Data on effective electron mass and effective hole mass for crystals of 5 elements

For 9 crystals of 5 elements, the effective electron mass and effective hole mass were calculated with LDA using SIESTA and are given below. The structures used here were obtained from an earlier relaxation with PBEsol.

| crystal | electron mass (mₑ) | hole mass (mₑ) |
|---|---|---|
| Ca3Li3SbAsP (P-6) | 0.28 | 0.24 |
| Al3GaInAs2P3 (Pm) | 0.14 | 0.29 |
| Mg3Zn3CdHg5S12 (P31m) | 0.11 | 0.30 |
| Y2Al4GaInN8 (C2/m) | 0.21 | 0.50 |
| Sc2AlGa3PN5 (P3) | 0.86 | 0.58 |
| KLiTaNbSe6 (R3) | 0.44 | 0.70 |
| Ba2SrZr2Nb2O12 (R-3m) | 0.56 | 1.31 |
| YScSi3N4O3 (Cmm2) | 1.16 | 1.44 |
| YSc3Si6N8O6 (Cm) | 1.08 | 1.63 |

YSc3Si6N8O6 has the largest effective hole mass in the table at 1.63 mₑ, while Ca3Li3SbAsP has the smallest at 0.24 mₑ. A larger effective hole mass mostly goes with a larger effective electron mass. Compared with Ca3Li3SbAsP, Mg3Zn3CdHg5S12 has a larger effective hole mass, 0.30 mₑ against 0.24 mₑ, and nevertheless a smaller effective electron mass, 0.11 mₑ against 0.28 mₑ. For the 3 crystals that contain oxygen, the effective hole mass averages 1.46 mₑ, compared with 0.43 mₑ for the rest. The calculations leave open whether every crystal listed can be made. A number of them have not been realised outside computation.